# Results for crystals of three elements: formation energy and volume per atom

We calculated the formation energy and volume per atom of 16 crystals of three elements with PBE, using VASP. The results are collected in the table.

```
crystal,structure,formation energy (eV/atom),volume per atom (Å³)
In2CdSe4,Aem2,-0.57,30.4
La2Be3P4,P-6m2,-0.68,22.3
Sc4BN5,R-3m,-1.18,10.3
Pr2Cr17B3,R-3m,0.18,13.2
CoNi2Si6,I4/mmm,-0.42,13.1
BaLi2I4,P-42m,-1.49,47.2
Al5Fe2Si5,Cmcm,-0.08,14.8
Sc3Co2Ge3,Cmcm,-0.74,16.6
Ge2SnS3,Immm,-0.26,21.7
Si3Pb3N8,P-6,0.17,14.2
LiGa6Pd,P4/mmm,-0.24,18.9
Sr3GeSe,P3m1,-0.86,36.1
Li2MgBi,P4/mmm,-0.35,21.2
Zr5SiN6,C2/m,-1.38,11.6
La4Fe3Si5,Amm2,-0.47,20.9
Ti4NbN5,I4/m,-1.60,9.8
```

The formation energy did not follow the volume per atom in any clear way here.